Calculated electron affinity and energy above the bulk of sheets that contain selenium

The table below lists the electron affinity and energy above the bulk of 11 sheets that contain selenium, all calculated with rVV10 in VASP 6.6.1.

```json
[
  {"crystal": "Al2Ge2Se5", "form": "single layer", "electron affinity (eV)": 5.261, "energy above the bulk (J/m²)": 0.349},
  {"crystal": "Sc2Ge2Se5", "form": "single layer", "electron affinity (eV)": 5.040, "energy above the bulk (J/m²)": 0.350},
  {"crystal": "Sc4Te5Se", "form": "2 layers", "electron affinity (eV)": 4.963, "energy above the bulk (J/m²)": 0.381},
  {"crystal": "ZrSeS", "form": "2 layers", "electron affinity (eV)": 5.342, "energy above the bulk (J/m²)": 0.399},
  {"crystal": "Sb2Se3", "form": "single layer", "electron affinity (eV)": 4.653, "energy above the bulk (J/m²)": 0.499},
  {"crystal": "SbSe2", "form": "2 layers", "electron affinity (eV)": 4.266, "energy above the bulk (J/m²)": 0.503},
  {"crystal": "GeSe", "form": "3 layers", "electron affinity (eV)": 3.822, "energy above the bulk (J/m²)": 0.509},
  {"crystal": "Ge2SeS", "form": "single layer", "electron affinity (eV)": 3.452, "energy above the bulk (J/m²)": 0.530},
  {"crystal": "PtSe2", "form": "3 layers", "electron affinity (eV)": 4.971, "energy above the bulk (J/m²)": 0.555},
  {"crystal": "BiSe2", "form": "3 layers", "electron affinity (eV)": 4.281, "energy above the bulk (J/m²)": 0.575},
  {"crystal": "PbSeO3", "form": "single layer", "electron affinity (eV)": 2.593, "energy above the bulk (J/m²)": 0.782}
]
```

Crystals with a larger electron affinity tend to have a lower energy above the bulk, although the trend is not without exceptions. PtSe2 and SbSe2 go against this trend. PtSe2 has the larger electron affinity of the two (4.971 eV against 4.266 eV), yet its energy above the bulk, 0.555 J/m², is higher than that of SbSe2, 0.503 J/m². One more exception involves ZrSeS and Sc2Ge2Se5. If we compare the two, the electron affinity of ZrSeS is larger, 5.342 eV against 5.040 eV. Its energy above the bulk, however, is higher: 0.399 J/m² for ZrSeS and 0.350 J/m² for Sc2Ge2Se5. The electron affinity ranges from 2.593 eV for PbSeO3 to 5.342 eV for ZrSeS. Although the electron affinity is almost equal for Sc2Ge2Se5 (5.040 eV) and PtSe2 (4.971 eV), the energy above the bulk differs markedly, 0.350 J/m² against 0.555 J/m².